The mean nearest-neighbour distance and layer spacing given below were computed for 12 sheets that contain sulfur at the MACE-MPA-0+D3(BJ) level, with MACE used for all runs.

```
crystal                        form  mean nearest-neighbour distance (Å)  layer spacing (Å)
Bi2Sb2Te3S3                2 layers                                 2.83             9.8529
AlBiS3                     3 layers                                 2.43             9.1894
In2SeS                     3 layers                                 2.60             8.4780
Al2SeS                     3 layers                                 2.38             8.1875
W2Se3S                     2 layers                                 2.48             6.4756
WSeS             parallel, S over W                                 2.45             6.2411
MoS2         turned 180°, S over Mo                                 2.41             6.1336
Sn3Se5S                    2 layers                                 2.67             5.9972
HfSeS                      5 layers                                 2.58             5.8959
ZrHfS4                     3 layers                                 2.54             5.7458
SnS2                       3 layers                                 2.58             5.6896
As2S3                      2 layers                                 2.29             4.7668
```

Of all entries, Bi2Sb2Te3S3 has the largest layer spacing, at 9.8529 Å, while As2S3 has the smallest layer spacing, at 4.7668 Å. In this set of crystals, mean nearest-neighbour distance and layer spacing do not appear to be related in any clear way. In2SeS and HfSeS have almost the same mean nearest-neighbour distance (2.60 Å and 2.58 Å), but clearly differ in layer spacing (8.4780 Å and 5.8959 Å).